# Computed work function and net spin moment per atom of selected films with (0001) faces

We calculated the work function and net spin moment per atom of 18 films with (0001) faces with r2SCAN, using VASP 6.6.1. The results are collected in the table. All structures come from a preceding relaxation carried out with PBEsol.

| crystal | crystal structure | film | work function (eV) | net moment per atom (μB) |
|---|---|---|---|---|
| Tb(0001) | hcp | 5.6 Å | 3.7 | 6.96 |
| Mn3Sn(0001) | P6_3/mmc | 4.2 Å | 4.2 | 2.69 |
| GaFe3(0001) | P6_3/mmc | 6.2 Å | 4.8 | 1.91 |
| Co(0001) | P6_3/mmc | 9.9 Å | 5.0 | 1.80 |
| Co2Ni(0001) | CdI2 type | 6.0 Å | 5.2 | 1.51 |
| Li2Mn(0001) | – | 15 Å, Mn at the surface | 3.6 | 1.48 |
| GaCo3(0001) | P6_3/mmc | 6.1 Å | 4.9 | 1.25 |
| Co2Ni3(0001) | – | 10 Å, Co at the surface | 5.2 | 1.16 |
| FeRu2(0001) | – | 13 Å, Fe at the surface | 4.6 | 0.96 |
| Fe2O3(0001) | R-3c | 8.8 Å | 3.3 | 0.96 |
| CoNiPt(0001) | – | 12 Å, Pt at the surface | 5.0 | 0.94 |
| Ni(0001) | hcp | 18.1 Å | 4.9 | 0.72 |
| TiCoO3(0001) | R-3 | 9.2 Å | 4.6 | 0.60 |
| Ni2Au(0001) | – | 12 Å, Au at the surface | 5.0 | 0.43 |
| Ni3Au2(0001) | – | 10 Å, Au at the surface | 4.9 | 0.42 |
| VAlO3(0001) | R-3 | 9.1 Å | 3.5 | 0.40 |
| Ce2SeO2(0001) | – | 12 Å, Se at the surface | 5.7 | 0.40 |
| Ni3Cu2(0001) | – | 10 Å, Cu at the surface | 5.0 | 0.37 |

Sorting the crystals by work function does not bring the net spin moment per atom into any recognisable order. The net spin moment per atom ranges from 0.37 μB for Ni3Cu2(0001) to 6.96 μB for Tb(0001).